The table lists the longitudinal speed of sound, mean nearest-neighbour distance, shear modulus and Debye temperature of 9 crystals of space group Cm, calculated with PET-OMAD-S in UPET.

| crystal | longitudinal speed of sound (km/s) | mean nearest-neighbour distance (Å) | shear modulus (GPa) | elastic Debye temperature (K) |
|---|---|---|---|---|
| MgZrAl4N6 | 8.8 | 1.9143 | 85 | 704.56 |
| Si2Ge3SnC6 | 8.1 | 1.9326 | 132 | 711.66 |
| Cu2HgSnTeSeS2 | 3.7 | 2.3933 | 19 | 202.61 |
| Ti5Se3S | 5.4 | 2.5008 | 51 | 392.03 |
| Zn2Cd2TeSe3 | 3.7 | 2.5328 | 19 | 203.42 |
| Ge2SnS3 | 3.9 | 2.5422 | 22 | 258.70 |
| Pd8Ge4Sn3Pb | 4.1 | 2.5659 | 38 | 248.98 |
| In3SbAsP | 3.9 | 2.6100 | 24 | 227.71 |
| Mg2TeSe | 3.9 | 2.6318 | 12 | 199.37 |

The highest shear modulus is found for Si2Ge3SnC6, the lowest shear modulus for Mg2TeSe. The data show a general trend of shear modulus rising with Debye temperature. Ge2SnS3 deviates from this trend: its Debye temperature (258.70 K) exceeds that of Pd8Ge4Sn3Pb (248.98 K), yet its shear modulus (22 GPa) is lower than that of Pd8Ge4Sn3Pb (38 GPa). The shear modulus averages 17 GPa over the 3 entries that contain tellurium and 59 GPa over all other entries.